For each of 19 crystals that contain lithium, the transverse speed of sound and density given in the table were obtained from PBEsol calculations carried out with the unnamed code.

```
crystal         structure  transverse speed of sound (km/s)  density (g/cm³)
CaLi2            P6_3/mmc                              2.76             1.10
Na5LiC6              Imm2                              2.72             1.62
KLiMnCl6             P312                              1.76             2.26
LiAlO2           P4_12_12                              4.36             2.62
Li2GaInS4             I-4                              2.41             3.22
Li5MoAsPN            Pmmm                              3.86             3.63
NaLi3Cu4O4           Imm2                              2.68             4.07
NaLi3Nb4O12            C2                              2.78             4.17
Li2CdSiTe4          I-42m                              1.49             4.66
BaLiAgGeSe4           I-4                              1.77             5.25
Li2TaNbO6            P4/m                              4.27             5.66
Li2NbBiO6            P4/m                              3.59             5.69
Ba2SrCaLi4Bi4        C2/m                              2.03             5.99
Li2TaNbO6              R3                              3.56             6.06
Li2PbO2        P2_12_12_1                              1.83             6.33
LiAgGe           P6_3/mmc                              1.85             6.35
LiIn3          Cu3Au type                              1.42             6.49
LiCoIrSi             P3m1                              3.39            10.80
LiTa2Mo           Heusler                              1.84            12.14
```

The highest density in the table belongs to LiTa2Mo, with 12.14 g/cm³. At the other end of the range lies CaLi2, with 1.10 g/cm³. Within this set, the transverse speed of sound offers no reliable guide to the density. Li2PbO2 and LiTa2Mo have nearly the same transverse speed of sound (1.83 km/s and 1.84 km/s), yet their density values differ clearly, at 6.33 g/cm³ against 12.14 g/cm³. Of the crystals in the table, 3 contain tantalum. Their density averages 7.95 g/cm³, against 4.64 g/cm³ for the others.